# Computed Fermi velocity, basal-plane Drude plasma energy, volume per atom and product of resistivity and mean free path across a set of crystals of two elements

Listed here are 7 crystals of two elements together with their Fermi velocity, basal-plane Drude plasma energy, volume per atom and product of resistivity and mean free path, which were obtained from PBEsol calculations in the unnamed code.

\begin{tabular}{lrrrrr}
\hline
crystal & structure & mean Fermi velocity (×10⁵ m/s) & basal-plane Drude plasma energy (eV) & volume per atom (Å³) & resistivity × mean free path (×10⁻¹⁶ Ω m²) \\
\hline
In2Cu & P4/mmm & 11.523 & 8.0 & 20.723 & 9.07 \\
Ge2O & CdI2 type & 9.741 & 9.2 & 14.083 & 7.43 \\
TaW & P4/nmm & 7.263 & 7.8 & 16.535 & 7.15 \\
VW2 & I4/mmm & 7.148 & 7.1 & 14.691 & 8.59 \\
SrGa2 & P6/mmm & 5.289 & 4.3 & 25.007 & 19.67 \\
AgRu3 & I4/mmm & 3.701 & 7.0 & 14.038 & 5.77 \\
V2In & I4/mmm & 3.448 & 4.8 & 15.545 & 12.11 \\
\hline
\end{tabular}

In most cases, a larger product of resistivity and mean free path goes together with a larger volume per atom. An exception is VW2: its product of resistivity and mean free path (8.59 ×10⁻¹⁶ Ω m²) is larger than that of TaW (7.15 ×10⁻¹⁶ Ω m²), yet its volume per atom, 14.691 Å³, is smaller than that of TaW (16.535 Å³). At the upper end of the range of volume per atom lies SrGa2 with 25.007 Å³, and at the lower end AgRu3 with 14.038 Å³.